The table gives c-axis Drude plasma energy, density, mean nearest-neighbour distance and bulk modulus for 12 crystals that contain calcium, calculated with PBEsol in VASP.

```
crystal	structure	c-axis Drude plasma energy (eV)	density (g/cm³)	mean nearest-neighbour distance (Å)	bulk modulus (GPa)
CaPt5	P6/mmm	5.713	15.8	2.73	193.25
CaPd5	P6/mmm	5.790	9.1	2.71	137.42
CaPd2As2	I4/mmm	5.945	7.2	2.64	100.73
CaCu5	P6/mmm	8.061	6.8	2.54	105.49
CaCo2Ge2	I4/mmm	4.527	6.4	2.46	108.69
CaNi2Ge2	I4/mmm	5.327	6.2	2.49	98.81
CaIrSi3	I4mm	4.805	6.1	2.50	119.72
CaNi2P2	I4/mmm	5.394	5.3	2.40	131.46
CaSi2	I4_1/amd	3.167	2.7	2.55	65.36
CaSi2	CdI2 type	2.693	2.6	2.59	63.04
Ca2N	R-3m	0.964	2.2	2.40	36.42
CaLi	CsCl type	5.368	1.3	3.41	17.13
```

The density and the c-axis Drude plasma energy broadly rise together in this table. CaPt5 and CaCu5 are an exception. The density of CaPt5, 15.8 g/cm³, exceeds that of CaCu5, 6.8 g/cm³, yet the c-axis Drude plasma energy of CaPt5 is lower: 5.713 eV against 8.061 eV.